# Computed gap between filled and empty levels, maximum atomic spin moment and distance to the site's neighbours for a set of oxygen-doped crystals

This section reports the gap between filled and empty levels, maximum atomic spin moment and distance to the site's neighbours of 10 oxygen-doped crystals. The values were calculated with the unnamed code, using PBEsol.

```
crystal      crystal structure                                                            defect  gap between filled and empty levels (eV)  max. spin moment of an atom (μB)  mean distance to neighbours (Å)
Li2MnN2                  P-3m1                                         O-doped, cell of 45 atoms                                       0.0                              2.43                           1.9999
BN                           –                                  O-doped, sheet, cell of 32 atoms                                       0.0                              0.03                           1.4899
PbClF                     Pmmn  O-doped, −2% biaxial strain in the (100) plane, cell of 24 atoms                                       0.0                              0.34                           2.3925
BAs                          –                                  O-doped, sheet, cell of 32 atoms                                       0.0                              0.05                           1.5693
Ca3LiMgB3N6               R-3m                                         O-doped, cell of 28 atoms                                       0.0                              0.06                           1.3475
B3PC6N2                     P1                                         O-doped, cell of 48 atoms                                       0.2                              0.23                           1.7435
NaLiAsPN4                  I-4                                         O-doped, cell of 32 atoms                                       0.4                              0.11                           1.7576
KHF2                    I4/mcm                                         O-doped, cell of 32 atoms                                       0.6                              0.37                           1.0765
KCSN                      Pbcm                                         O-doped, cell of 32 atoms                                       1.0                              0.14                           1.2266
SrN6                      Fddd                                         O-doped, cell of 42 atoms                                       1.1                              0.18                           1.3042
```

The smallest maximum atomic spin moment was calculated for O-doped BN, 0.03 μB, whereas O-doped Li2MnN2 reaches the largest maximum atomic spin moment in the set, 2.43 μB. For the crystals listed here, the maximum atomic spin moment and the gap between filled and empty levels appear to be unrelated.